# Young's modulus and mean nearest-neighbour distance of crystals that contain gallium

Here we consider 16 crystals that contain gallium and report their Young's modulus and mean nearest-neighbour distance, which were calculated at the PBEsol level with the unnamed plane-wave code.

```
crystal      structure  Young's modulus (GPa)  mean nearest-neighbour distance (Å)
Al2Ga2Sb2PN         P2                     61                               2.2062
AlGaAu            R-3m                     82                               2.6035
GaInAs2            R3m                     82                               2.4982
AlGaSbAs          Pmm2                     87                               2.5239
CaGaAsO         P6_3mc                     96                               2.1244
Ga3SbAsP          Imm2                    100                               2.4555
AlGa3SbAs2P         Pm                    101                               2.4351
Ga7Sb2As2P3        R3m                    102                               2.4289
Al2Ga3SbP4         R3m                    102                               2.3819
AlGa5As3PN2         Pm                    120                               2.1661
TaNb3Ga4O16      I-42m                    136                               1.9638
AlGaBP3           P3m1                    150                               2.1633
LuGaO3            C2/m                    151                               1.9090
Ga3In2AsN4          P1                    166                               2.0485
GaInO3              R3                    185                               2.0024
AlGaO3            R-3c                    264                               1.8430
```

The Young's modulus and the mean nearest-neighbour distance broadly move in opposite directions: where the Young's modulus is higher, the mean nearest-neighbour distance is usually smaller. An example of an exception is provided by Ga3SbAsP and Al2Ga2Sb2PN. The Young's modulus is higher for Ga3SbAsP (100 GPa) than for Al2Ga2Sb2PN (61 GPa), but the mean nearest-neighbour distance is larger for Ga3SbAsP, at 2.4555 Å against 2.2062 Å. The highest Young's modulus in the table belongs to AlGaO3 (264 GPa), and the lowest to Al2Ga2Sb2PN (61 GPa).